Table of volume per atom and elastic constant C12 for crystals that contain germanium

This table contains calculated values of the volume per atom and elastic constant C12 for 18 crystals that contain germanium. The calculations were made with MACE-MPA-0 in MACE. Mean atomic masses are taken from the chemical formula and are not results of the calculations.

| crystal | structure | volume per atom (Å³) | C12 (GPa) | mean atomic mass (u) |
|---|---|---|---|---|
| GeSb2Te2Se2 | R-3m | 27.359 | 31 | 104 |
| SiGe3 | P-4m2 | 22.440 | 31 | 61 |
| HgGeSb2 | R3m | 33.366 | 39 | 129 |
| TiGe | rock salt | 16.968 | 40 | 60 |
| SiGe6O8 | F-43m | 15.980 | 41 | 39 |
| Si8Ge3Sn | P3m1 | 22.298 | 51 | 47 |
| Si7Ge8Sn | F-43m | 22.477 | 52 | 56 |
| YMn6Si2Ge2Sn2 | P6/mmm | 15.391 | 63 | 66 |
| Cd2GeO4 | I-42d | 15.073 | 71 | 52 |
| MnCo3Ge3Pb | R3 | 14.484 | 73 | 82 |
| Si4GeC5 | I-4 | 10.871 | 102 | 25 |
| Ni3Ge | Cu3Au type | 11.435 | 149 | 62 |
| CdGeO3 | R-3c | 10.763 | 153 | 47 |
| NiIr2SiGe2 | P3m1 | 14.825 | 168 | 103 |
| Co5Si3Ge2 | P4/mmm | 11.085 | 185 | 52 |
| Co4GeSn | P-6m2 | 12.709 | 196 | 71 |
| Co5Pt3SiGe3 | P3m1 | 13.258 | 215 | 94 |
| HfGeO4 | P-4m2 | 10.784 | 269 | 53 |

Averaged over the 4 crystals that contain cobalt, the elastic constant C12 is 167 GPa. Over the other crystals it is 90 GPa. Crystals with a higher elastic constant C12 tend to have a smaller volume per atom. Co5Pt3SiGe3 does not follow this tendency. Compared with Si4GeC5, it has the higher elastic constant C12 (215 GPa against 102 GPa), but the larger volume per atom (13.258 Å³ against 10.871 Å³).